For 11 crystals that contain potassium, the formation energy, mean nearest-neighbour distance and band gap given below were calculated with r2SCAN using VASP.

\begin{tabular}{lrrrr}
\hline
crystal & structure & formation energy (eV/atom) & mean nearest-neighbour distance (Å) & band gap (eV) \\
\hline
KZn4As3 & P4/mmm & -0.385 & 2.6434 & 0.376 \\
CsK2Bi & Heusler & -0.528 & 3.8069 & 0.956 \\
KNaNb2O6 & P4/mmm & -2.791 & 2.1490 & 1.992 \\
K2TiCl6 & Fm-3m & -2.071 & 2.5942 & 2.416 \\
K2PbPCl & Cmmm & -0.785 & 2.8905 & 0.000 \\
K3Sb & P6\_3/mmc & -0.552 & 3.5447 & 0.804 \\
CsRbK2Nb4O12 & I4/mmm & -2.716 & 2.1838 & 1.837 \\
KLiTa2S6 & Cmmm & -1.087 & 2.5280 & 0.000 \\
RbKTiCl6 & F-43m & -2.088 & 2.6042 & 2.451 \\
KAlTeS & Pmm2 & -1.020 & 2.5852 & 0.332 \\
K2TaBiO6 & Amm2 & -2.082 & 2.1553 & 0.000 \\
\hline
\end{tabular}

A higher formation energy tends to go with a larger mean nearest-neighbour distance in this table. KLiTa2S6 and RbKTiCl6 go against this tendency: KLiTa2S6 has the higher formation energy (-1.087 eV/atom against -2.088 eV/atom), yet its mean nearest-neighbour distance, 2.5280 Å, is smaller than that of RbKTiCl6, 2.6042 Å.